The table lists the mean nearest-neighbour distance and surface energy of 8 films with (100) faces that contain phosphorus, which we calculate with PET-MAD-S 1.6 in UPET 0.3.1.

| crystal | crystal structure | film | mean nearest-neighbour distance (Å) | surface energy (J/m²) |
|---|---|---|---|---|
| Zn2GaPN4(100) | I-4 | 11.1 Å | 1.764 | 2.89 |
| In3AsP2(100) | I4/mmm | 3.9 Å | 2.543 | 0.48 |
| NbP2(100) | C2/m | 11.6 Å | 2.417 | 2.20 |
| AlIn4As3P2(100) | I-4m2 | 8.4 Å | 2.518 | 0.67 |
| ScAlAsP(100) | Pmn2_1 | 6.1 Å | 2.404 | 0.75 |
| In5As4P(100) | I-4m2 | 6.4 Å | 2.605 | 0.66 |
| WP2(100) | C2/m | 11.2 Å | 2.410 | 1.58 |
| Ga5SbAs2P2(100) | Imm2 | 8.0 Å | 2.410 | 0.68 |

Zn2GaPN4(100) has the highest surface energy in the table (2.89 J/m²), and In3AsP2(100) has the lowest surface energy (0.48 J/m²). A larger mean nearest-neighbour distance largely goes together with a lower surface energy, though not for every pair of crystals. Compared with ScAlAsP(100), NbP2(100) has a larger mean nearest-neighbour distance (2.417 Å against 2.404 Å) but a higher surface energy (2.20 J/m² against 0.75 J/m²), contrary to the trend. Although the mean nearest-neighbour distance of NbP2(100) (2.417 Å) is close to that of Ga5SbAs2P2(100) (2.410 Å), the two differ clearly in surface energy, with 2.20 J/m² and 0.68 J/m².